**Formation energy and volume per atom, computed for crystals of two elements**

We calculated formation energy and volume per atom for 8 crystals of two elements with MACE-MPA-0, using MACE, and put the results in the table below.

```json
[
  {"crystal": "W3Mo", "structure": "Ama2", "formation energy (eV/atom)": 0.1350, "volume per atom (Å³)": 16.1},
  {"crystal": "Co5W", "structure": "Pmmm", "formation energy (eV/atom)": 0.0830, "volume per atom (Å³)": 11.6},
  {"crystal": "NbV", "structure": "Cmmm", "formation energy (eV/atom)": 0.0608, "volume per atom (Å³)": 15.9},
  {"crystal": "Mg2Zn", "structure": "P-6m2", "formation energy (eV/atom)": -0.0052, "volume per atom (Å³)": 20.2},
  {"crystal": "VAs2", "structure": "P6_222", "formation energy (eV/atom)": -0.0791, "volume per atom (Å³)": 15.1},
  {"crystal": "Fe5Pt3", "structure": "Im-3m", "formation energy (eV/atom)": -0.0978, "volume per atom (Å³)": 13.8},
  {"crystal": "RuO2", "structure": "fluorite", "formation energy (eV/atom)": -0.8524, "volume per atom (Å³)": 9.7},
  {"crystal": "AlCl3", "structure": "R-3c", "formation energy (eV/atom)": -1.4631, "volume per atom (Å³)": 21.5}
]
```

Between formation energy and volume per atom there's no clear relation in this table. The highest formation energy in the table belongs to W3Mo, at 0.1350 eV/atom, and the lowest to AlCl3, at -1.4631 eV/atom.